The Young's modulus and minimum optical phonon frequency of crystals of space group Cmmm

The table collects calculated Young's modulus and minimum optical phonon frequency for 13 crystals of space group Cmmm. The method was PET-OMat-S, and the program UPET.

```
crystal     Young's modulus (GPa)  min. optical phonon at Γ (cm⁻¹)
NbWSi4                     332.56                              163
Cr5Co                      256.47                              147
Co2NiRu3                   317.52                              132
Zr3HfN4                    332.32                              123
TiMo3                      195.85                              101
TiCrN                      236.88                               99
CoNi9Pt2                   234.13                               83
Zr2ZnInNi                  138.69                               82
YRhRu2Si2                  235.07                               71
NbW5                       308.49                               62
Ti3NiSi8                   195.84                               40
TiNi2PdSi8                 137.60                              -82
ReW2S6O3                   143.68                             -177
```

Of all the crystals listed, NbWSi4 has the highest minimum optical phonon frequency (163 cm⁻¹) and ReW2S6O3 the lowest (-177 cm⁻¹). By and large, Young's modulus and minimum optical phonon frequency rise together in this table, with a higher Young's modulus usually meaning a higher minimum optical phonon frequency.

Compare NbW5 with TiMo3. The Young's modulus of NbW5 is 308.49 GPa, that of TiMo3 195.85 GPa, and yet the minimum optical phonon frequency of NbW5 (62 cm⁻¹) is lower than that of TiMo3 (101 cm⁻¹). Zr2ZnInNi and TiNi2PdSi8 have nearly the same Young's modulus (138.69 GPa and 137.60 GPa), but clearly different minimum optical phonon frequency (82 cm⁻¹ and -82 cm⁻¹). In the table, a negative frequency stands for an imaginary one. An imaginary frequency shows that the structure is not stable in this form.